## Yttrium-doped crystals compared by maximum gap near the Fermi level and distance to the site's neighbours

For 18 yttrium-doped crystals, the maximum gap near the Fermi level and distance to the site's neighbours were computed at the PBEsol level with Quantum ESPRESSO. The table gives the results.

```
crystal,crystal structure,defect,max. gap near the Fermi level (eV),mean distance to neighbours (Å)
ZrHf3O8,Pmm2,"Y-doped, cell of 24 atoms",4.49,2.2427
ZrHfO4,P-4m2,"Y-doped, cell of 24 atoms",4.39,2.2653
HfO2,P2_1/c,"Y-doped, cell of 24 atoms",4.24,2.2603
Zr3HfO8,P-4m2,"Y-doped, cell of 48 atoms",4.21,2.2453
Sr2ZrHfO6,I4/m,"Y-doped, cell of 30 atoms",4.10,2.5996
CaHF,half-Heusler,"Y-doped, cell of 24 atoms",3.93,2.3021
KLaO2,R-3m,"Y-doped, cell of 28 atoms",3.75,2.3192
HfSnO4,Cmmm,"Y-doped, −0.8% biaxial strain in the (010) plane, cell of 24 atoms",2.69,2.1871
SrCrO4,P2_1/c,"Y-doped, cell of 24 atoms",2.54,2.4776
SrTiO3,cubic perovskite,"Y-doped, cell of 40 atoms",2.05,2.6696
CaLa2S4,I-42d,"Y-doped, cell of 28 atoms",1.85,2.8950
ScGaN2,R-3m,"Y-doped, cell of 28 atoms",1.41,2.2896
SnO2,P4_2/mnm,"Y-doped, cell of 24 atoms",1.31,2.2046
Ca4Te3Se,Pm-3m,"Y-doped, cell of 32 atoms",1.26,3.0230
MgZn2O3,P3m1,"Y-doped, cell of 36 atoms",0.91,2.1492
ZnO,zinc blende,"Y-doped, cell of 32 atoms",0.75,2.1310
MgZnCd2O4,Pm,"Y-doped, cell of 32 atoms",0.48,2.1369
Sr6GaN5,P6_3/mcm,"Y-doped, cell of 24 atoms",0.35,2.2953
```

No crystal in the table exceeds the maximum gap near the Fermi level of Y-doped ZrHf3O8, and none falls below that of Y-doped Sr6GaN5. Sorting the crystals by distance to the site's neighbours gives no recognizable pattern in the maximum gap near the Fermi level. Among the 4 crystals that contain zirconium, the maximum gap near the Fermi level averages 4.30 eV. Outside this group the average is 1.97 eV.